In this example, CP2K and optB88-vdW were used to calculate the formation energy, mean nearest-neighbour distance and density for 10 crystals of space group C2/m that contain selenium, and the results are collected in the table below.

```
crystal   formation energy (eV/atom)  mean nearest-neighbour distance (Å)  density (g/cm³)
TaPt2Se6                      −0.452                               2.5673              8.4
Cd3SeS2                       −0.657                               2.7360              6.0
NbSnSe4                       −0.532                               2.6635              5.6
Hf3TiSe8                      −1.386                               2.6444              6.8
WSnTeSe3                      −0.220                               2.6430              6.3
Hf2TiSe6                      −1.364                               2.6268              6.6
WSn2Se6                       −0.261                               2.6362              6.4
ZrSn2Se6                      −0.627                               2.7466              5.4
Pt3SnSe8                      −0.366                               2.5788              7.9
W2TeSe3                       −0.378                               2.5943              8.8
```

The largest mean nearest-neighbour distance belongs to ZrSn2Se6, at 2.7466 Å. At the other end sits TaPt2Se6, whose mean nearest-neighbour distance of 2.5673 Å is the smallest in the table. One trend stands out: when the mean nearest-neighbour distance is larger, the density is in most cases lower. Looking closely, Hf3TiSe8 and WSn2Se6 do not fit the pattern. The mean nearest-neighbour distance is 2.6444 Å for Hf3TiSe8 and 2.6362 Å for WSn2Se6, while the density is 6.8 g/cm³ for Hf3TiSe8 and 6.4 g/cm³ for WSn2Se6, so the density of Hf3TiSe8 is higher.